**Table of distance to the site's neighbours and change in volume per atom for point defects in crystals that contain phosphorus**

This table collects the calculated distance to the site's neighbours and change in volume per atom of 10 point defects in crystals that contain phosphorus. All values come from PBEsol calculations carried out in VASP.

```json
[
  {"crystal": "AlGa3P2N2", "crystal structure": "Cmm2", "defect": "8.33% Zn", "mean distance to neighbours (Å)": 2.206, "change in volume (%)": -0.385},
  {"crystal": "In4SbP3", "crystal structure": "P-43m", "defect": "N-doped, cell of 32 atoms", "mean distance to neighbours (Å)": 2.237, "change in volume (%)": -2.900},
  {"crystal": "Li2Fe2AsP", "crystal structure": "P4mm", "defect": "Co-doped, cell of 24 atoms", "mean distance to neighbours (Å)": 2.253, "change in volume (%)": -0.101},
  {"crystal": "Al5Ga3P8", "crystal structure": "P3m1", "defect": "O-doped, cell of 32 atoms", "mean distance to neighbours (Å)": 2.260, "change in volume (%)": -1.663},
  {"crystal": "CeRuPO", "crystal structure": "P4/nmm", "defect": "12.5% N", "mean distance to neighbours (Å)": 2.276, "change in volume (%)": 0.112},
  {"crystal": "In3P2N", "crystal structure": "Pm", "defect": "O-doped, cell of 24 atoms", "mean distance to neighbours (Å)": 2.305, "change in volume (%)": 0.955},
  {"crystal": "AlInP2", "crystal structure": "Cm", "defect": "11.1% Zn", "mean distance to neighbours (Å)": 2.385, "change in volume (%)": -1.450},
  {"crystal": "AlGaPN", "crystal structure": "Pmm2", "defect": "12.5% Si", "mean distance to neighbours (Å)": 2.435, "change in volume (%)": 4.278},
  {"crystal": "Ga2InP3", "crystal structure": "P3m1", "defect": "Pb-doped, cell of 24 atoms", "mean distance to neighbours (Å)": 2.647, "change in volume (%)": 3.900},
  {"crystal": "GaIn3P4", "crystal structure": "R3m", "defect": "6.25% Se", "mean distance to neighbours (Å)": 2.651, "change in volume (%)": 1.597}
]
```

The values of change in volume per atom span the interval between N-doped In4SbP3, with -2.900 %, and AlGaPN with 12.5% Si, with 4.278 %. There is a general tendency for a larger distance to the site's neighbours to be accompanied by a larger change in volume per atom. O-doped Al5Ga3P8 is an exception: its distance to the site's neighbours is larger than that of AlGa3P2N2 with 8.33% Zn (2.260 Å against 2.206 Å), yet its change in volume per atom is smaller (-1.663 % against -0.385 %). Averaged over the 5 crystals that contain gallium, the change in volume per atom is 1.545 %. For the others the mean is -0.677 %.